Ionisation energy, band gap and electron affinity of films that contain oxygen

The table below lists the ionisation energy, band gap and electron affinity of 7 films that contain oxygen, as calculated with HSE06 in VASP 6.6.1. All calculations start from geometries that had been relaxed with PBE.

| crystal | crystal structure | film | ionisation energy (eV) | band gap (eV) | electron affinity (eV) |
|---|---|---|---|---|---|
| La2TeO2(101) | I4/mmm | 3.9 Å | 3.85 | 2.6 | 1.25 |
| AlCuO2(11-20) | P6_3/mmc | 7.2 Å | 5.67 | 2.9 | 2.74 |
| Cu3AuSO(11-20) | R3m | 6.6 Å | 5.98 | 2.2 | 3.78 |
| Ge2N2O(010) | Cmc2_1 | 11.7 Å | 7.48 | 3.0 | 4.43 |
| TiO2(110) | I4_1/amd | 6.7 Å | 7.51 | 3.6 | 3.91 |
| HfTiO4(100) | P2_1 | 9.9 Å | 8.31 | 3.9 | 4.43 |
| PbAs2O6(11-20) | P-31m | 7.5 Å | 8.34 | 4.4 | 3.96 |

The extremes of the band gap in this set are PbAs2O6(11-20), at 4.4 eV, and Cu3AuSO(11-20), at 2.2 eV, the former being the largest and the latter the smallest. A larger band gap is usually accompanied by a higher ionisation energy in this table. Not every pair follows the trend. La2TeO2(101), whose band gap is larger than that of Cu3AuSO(11-20) (2.6 eV versus 2.2 eV), has an ionisation energy of 3.85 eV, which is lower than the 5.98 eV found for Cu3AuSO(11-20).